This entry collects the band gaps of 9 crystals of space group Imm2 that contain arsenic. The values are results of WC calculations performed with SIESTA 5.4.2. These calculations start from structures that had been relaxed with r2SCAN. The mean atomic mass is not a result of the calculations. It follows directly from the chemical formula.

| crystal | band gap (eV) | mean atomic mass (u) |
|---|---|---|
| B3SbAs2 | 0.90 | 51 |
| Ga5As4P | 0.73 | 68 |
| AlGa2SbAs2 | 0.42 | 73 |
| B3As2N | 0.26 | 33 |
| GaIn4As2P3 | 0.23 | 77 |
| AlIn2SbAs2 | 0.00 | 88 |
| Nb2AsP | 0.00 | 73 |
| TaNbAsP | 0.00 | 95 |
| In3As2P | 0.00 | 88 |

Averaged over the 3 crystals that contain indium, the band gap amounts to 0.08 eV. For the others, the average is 0.39 eV. A tendency is apparent: the mean atomic mass is mostly lower in those crystals where the band gap is larger. Compare Ga5As4P and B3As2N: the band gap is larger for Ga5As4P (0.73 eV against 0.26 eV), whereas the mean atomic mass of Ga5As4P is higher (68 u against 33 u). This does not follow the tendency.